### Point defects in crystals that contain germanium: calculated density of states near the Fermi level, distance to the site's neighbours and change in volume per atom

Calculations with VASP at the PBE level supply the density of states near the Fermi level, distance to the site's neighbours and change in volume per atom of the 8 point defects in crystals that contain germanium assembled in the table.

<table>
<tr><th>crystal</th><th>crystal structure</th><th>defect</th><th>DOS within 0.4 eV of the Fermi level (states/eV per atom)</th><th>mean distance to neighbours (Å)</th><th>change in volume (%)</th></tr>
<tr><td>SiGe2Sn</td><td>P3m1</td><td>In-doped, cell of 36 atoms</td><td>0.130</td><td>2.61</td><td>-0.285</td></tr>
<tr><td>Si2Ge2Sn</td><td>R3m</td><td>25% Ga</td><td>0.200</td><td>2.50</td><td>-0.089</td></tr>
<tr><td>W3Si5Ge</td><td>Imm2</td><td>Ga-doped, cell of 27 atoms</td><td>0.192</td><td>2.67</td><td>0.704</td></tr>
<tr><td>Mn3Co3Ge2</td><td>Amm2</td><td>25% Zn</td><td>1.157</td><td>2.57</td><td>0.826</td></tr>
<tr><td>Si2GeC</td><td>R3m</td><td>12.5% Al, +0.5% biaxial strain in the (0001) plane</td><td>0.144</td><td>2.14</td><td>1.232</td></tr>
<tr><td>Si4GeSnC4</td><td>Cm</td><td>B-doped, cell of 30 atoms</td><td>0.099</td><td>2.01</td><td>1.412</td></tr>
<tr><td>CaBe2Ge2</td><td>P4/nmm</td><td>In-doped, cell of 30 atoms</td><td>0.162</td><td>2.53</td><td>1.515</td></tr>
<tr><td>Pt2Ge</td><td>P-62m</td><td>Sb-doped, cell of 27 atoms</td><td>0.195</td><td>2.72</td><td>2.604</td></tr>
</table>

Within this table, the change in volume per atom and the density of states near the Fermi level show no clear relation to each other. The change in volume per atom spans the range from -0.285 % for In-doped SiGe2Sn to 2.604 % for Sb-doped Pt2Ge.